### Crystals that contain selenium compared by minimum direct gap and density

For this comparison I took 11 crystals that contain selenium and calculated their minimum direct gap and density with PBE+D3(BJ), using VASP.

```
crystal      structure  minimum direct gap (eV)  density (g/cm³)
MoSeS              R3m                    1.670             6.26
Mo4Se5S3            Cm                    1.191             6.43
GaIn2Se3          C2/m                    1.043             5.95
GaIn5Te3Se3         Cm                    0.226             5.56
Sn3Se5S           P3m1                    0.789             5.76
Zn3SeS2           C222                    1.222             5.08
PtSnSeS3          P3m1                    1.244             6.40
HfPt2Se6          C2/m                    0.606             8.79
ZrPtSe2S2         P3m1                    0.907             6.42
W3MoTe3Se4S         Pm                    0.816             9.01
WSe3            P4/ncc                    0.396             6.26
```

Knowing the minimum direct gap of a crystal in this table does not help much in guessing its density. The densities range from 5.08 g/cm³ for Zn3SeS2 up to 9.01 g/cm³ for W3MoTe3Se4S.

Calculations like these cannot tell us whether all of these crystals can actually be made, and some of them exist only on paper.